Calculations with LDA in SIESTA gave the formation energy and density of states near the Fermi level shown below for 11 crystals of two elements.

| crystal | formation energy (eV/atom) | DOS within 0.2 eV of the Fermi level (states/eV per atom) |
|---|---|---|
| TiSi2 (Fddd) | -0.6794 | 0.357 |
| NiRu (Pmm2) | 0.0974 | 1.212 |
| IrO2 (rutile) | -1.2717 | 0.449 |
| Cr2In (I4/mmm) | 0.2828 | 0.887 |
| HfZn3 (Cu3Au type) | -0.2069 | 0.574 |
| Nb3Al5 (P4/mmm) | -0.3174 | 0.490 |
| SbS (NiAs type) | -0.1513 | 0.426 |
| Ru3W (Pmmm) | 0.0706 | 0.931 |
| TiNb (CsCl type) | 0.0516 | 1.820 |
| TiW (Fd-3m) | -0.0681 | 1.488 |
| HfMo2 (cubic Laves) | -0.1549 | 0.511 |

Sorting by density of states near the Fermi level shows a tendency: a higher density of states near the Fermi level is usually paired with a higher formation energy. Compare TiNb and Cr2In. The density of states near the Fermi level is 1.820 states/eV per atom for TiNb and 0.887 states/eV per atom for Cr2In, and the formation energy is 0.0516 eV/atom for TiNb and 0.2828 eV/atom for Cr2In. The crystal with the higher density of states near the Fermi level thus has the lower formation energy, against the tendency.

The comparison of HfZn3 with SbS gives another exception. The values of density of states near the Fermi level are 0.574 states/eV per atom for HfZn3 and 0.426 states/eV per atom for SbS, and those of formation energy are -0.2069 eV/atom and -0.1513 eV/atom. The density of states near the Fermi level of HfZn3 is thus higher, while its formation energy is lower. The extremes of density of states near the Fermi level are 1.820 states/eV per atom for TiNb and 0.357 states/eV per atom for TiSi2. Averaged over the 3 crystals that contain titanium, the density of states near the Fermi level is 1.222 states/eV per atom. Over the remaining crystals it is 0.685 states/eV per atom.